Calculation results for point defects in crystals that contain boron, density of states near the Fermi level and distance to the site's neighbours

Calculations with PBE in GPAW gave the density of states near the Fermi level and distance to the site's neighbours of 18 point defects in crystals that contain boron. These values are collected in the table.

```
crystal    crystal structure                                            defect  DOS within 0.4 eV of the Fermi level (states/eV per atom)  mean distance to neighbours (Å)
BAsC2                   Pmm2      25% O, +1% biaxial strain in the (100) plane                                                      0.004                           2.2076
GaBAs2                  P3m1                                          6.25% Te                                                      0.120                           2.4058
CrWB8                   C2/m                                           6.25% C                                                      0.147                           1.7532
HfB2                  P6/mmm                                            25% Mg                                                      0.151                           2.5155
ZrAlB4                  Pmmm     25% Cd, +1% biaxial strain in the (001) plane                                                      0.165                           2.5509
GaBSb2                   R3m                                            25% Ge                                                      0.204                           2.6584
InB3Sb2P2                 Pm                                          12.5% Se                                                      0.251                           2.0177
ScNbB4                  Pmmm                         S-doped, cell of 24 atoms                                                      0.264                           1.9831
YB2                   P6/mmm                                           12.5% C                                                      0.285                           1.8346
TaB2                  P6/mmm  25% P, +0.75% biaxial strain in the (0001) plane                                                      0.335                           1.9805
Nb3B4                   Immm   16.7% Cr, −2% biaxial strain in the (001) plane                                                      0.358                           2.4130
MoB2                P6_3/mmc                                           12.5% C                                                      0.417                           1.7068
YNi2B2C               I4/mmm                                            25% Mn                                                      0.435                           2.0830
ScRh3B                 Pm-3m                                            25% Ti                                                      0.477                           2.8613
TiB                     Pnma                                            25% Hf                                                      0.548                           2.4769
TiCrB                  P-62m                                          11.1% Cl                                                      0.717                           2.3515
Fe2B                  I4/mcm                                             25% C                                                      0.764                           2.1555
Co2B                  I4/mcm                        Cl-doped, cell of 24 atoms                                                      1.051                           2.3035
```

Cl-doped Co2B has the highest density of states near the Fermi level in the table, at 1.051 states/eV per atom. BAsC2 with 25% O has the lowest, at 0.004 states/eV per atom. Sorting by the distance to the site's neighbours does not sort the density of states near the Fermi level in any clear way.